Calculations with PW91 in GPAW gave the minimum direct gap, electron affinity and ionisation energy of the 10 films that contain oxygen listed here. Structural relaxation had been carried out earlier with a different method, PBE.

```
crystal	crystal structure	film	minimum direct gap (eV)	electron affinity (eV)	ionisation energy (eV)
MgCu2O3(100)	Pmmn	8.1 Å	0.2	4.4	4.60
ZnO(110)	zinc blende	11.5 Å	1.1	5.0	6.07
Zn3SO2(110)	Cmc2_1	15.5 Å	1.6	4.9	6.46
Ga2O3(0001)	R-3c	4.5 Å	2.3	4.0	6.26
Y2O3(0001)	R-3c	5.1 Å	2.3	1.5	3.41
SiGeO4(100)	Cmmm	9.2 Å	2.3	5.5	7.85
ZrO2(100)	P4_2/nmc	9.1 Å	3.0	2.3	5.14
MgO(001)	rock salt	4.3 Å	3.3	2.0	5.32
Li2O(110)	antifluorite	14.7 Å	3.4	1.5	4.88
LiBO2(110)	I-42d	4.5 Å	5.3	1.2	6.20
```

The crystals with the larger minimum direct gap generally had the smaller electron affinity. The tendency did not hold for SiGeO4(100) and MgCu2O3(100). With a larger minimum direct gap (2.3 eV against 0.2 eV), SiGeO4(100) nevertheless had the larger electron affinity of the two (5.5 eV against 4.4 eV). Another exception was found for ZrO2(100) and Y2O3(0001). Although ZrO2(100) had the larger minimum direct gap, at 3.0 eV compared with 2.3 eV for Y2O3(0001), its electron affinity (2.3 eV) was larger than that of Y2O3(0001) (1.5 eV). No crystal in the table exceeded SiGeO4(100) in electron affinity, which came to 5.5 eV, and none fell below LiBO2(110), at 1.2 eV.